### Crystals of space group Fmm2 and their bulk modulus, Young's modulus and mean nearest-neighbour distance

We calculated the bulk modulus, Young's modulus and mean nearest-neighbour distance of 20 crystals of space group Fmm2 with PET-OMat-S, using UPET, and the results are listed below.

| crystal | bulk modulus (GPa) | Young's modulus (GPa) | mean nearest-neighbour distance (Å) |
|---|---|---|---|
| TiAlW | 156 | 186.2 | 2.699 |
| ZrTa3Si2 | 182 | 266.5 | 2.644 |
| Y2ZrHf2Ti3 | 69 | 95.1 | 2.990 |
| MnFe2NiB2 | 224 | 308.0 | 2.151 |
| TiTa3Si2 | 194 | 266.1 | 2.599 |
| Co2Ni2Si7Sn | 149 | 132.2 | 2.321 |
| Al2NiCu2Rh3 | 177 | 150.2 | 2.575 |
| MnCoNi2B2 | 215 | 276.4 | 2.130 |
| Al3GaSb2As2 | 55 | 81.8 | 2.557 |
| Al2GaInSb2As2 | 51 | 72.8 | 2.583 |
| AlGa3Sb2As2 | 52 | 82.2 | 2.560 |
| HfW5Si9 | 201 | 294.2 | 2.600 |
| In2B2SbP3 | 72 | 56.2 | 2.189 |
| Al6Ag2AsP3Te4 | 56 | 61.3 | 2.524 |
| TiTaAl9W | 126 | 216.2 | 2.693 |
| Fe2Co3Ni2Pt | 121 | 195.6 | 2.512 |
| Ti2V2Si3Ge | 142 | 157.5 | 2.590 |
| Ta3NbSi2 | 211 | 278.0 | 2.615 |
| Co7Pt | 166 | 235.3 | 2.493 |
| Al4CoNi2Rh | 166 | 145.3 | 2.496 |

- If you compare pairs of crystals, the one with the higher bulk modulus mostly also has the higher Young's modulus.
- Compare Al4CoNi2Rh with TiTaAl9W: Al4CoNi2Rh has a higher bulk modulus (166 GPa versus 126 GPa), and still its Young's modulus of 145.3 GPa is lower than the 216.2 GPa of TiTaAl9W.
- MnFe2NiB2 comes out on top in Young's modulus, at 308.0 GPa, while In2B2SbP3 sits at the bottom with 56.2 GPa.
- The 4 crystals that contain antimony have a mean Young's modulus of 73.2 GPa. For the others the mean is 204.0 GPa.